**Lattice parameter a, minimum direct gap and minimum optical phonon frequency across a set of crystals of space group I-42m that contain selenium**

What follows is a table of 8 crystals of space group I-42m that contain selenium together with their lattice parameter a, minimum direct gap and minimum optical phonon frequency. The values are not measured but calculated, using r2SCAN as implemented in the unnamed plane-wave code.

| crystal | a (Å) | minimum direct gap (eV) | min. optical phonon at Γ (cm⁻¹) |
|---|---|---|---|
| ZnAl2Se4 | 5.453 | 2.69 | 92 |
| Mg2AlCuSe4 | 5.767 | 1.94 | 68 |
| Li2CdGeSe4 | 5.811 | 1.88 | 56 |
| Mg2GaCuSe4 | 5.778 | 1.43 | 68 |
| Zn2GaAgSe4 | 5.824 | 1.27 | 46 |
| HfZnCu2Se4 | 5.718 | 1.18 | 52 |
| InCd2AgSe4 | 6.148 | 0.67 | 34 |
| CdCu2GeSe4 | 5.774 | 0.16 | 47 |

The minimum optical phonon frequency and the minimum direct gap tend to go together: where the minimum optical phonon frequency is higher, the minimum direct gap is mostly larger as well. A departure from this tendency is seen for Mg2GaCuSe4 and Li2CdGeSe4. Of the two, Mg2GaCuSe4 has the higher minimum optical phonon frequency, 68 cm⁻¹ compared with 56 cm⁻¹, whereas its minimum direct gap, 1.43 eV, is smaller than the 1.88 eV of Li2CdGeSe4. Of the crystals listed, ZnAl2Se4 has the largest minimum direct gap, 2.69 eV, and CdCu2GeSe4 the smallest, at 0.16 eV. A mean minimum direct gap of 0.90 eV is found for the 3 crystals that contain cadmium, and of 1.70 eV for the rest.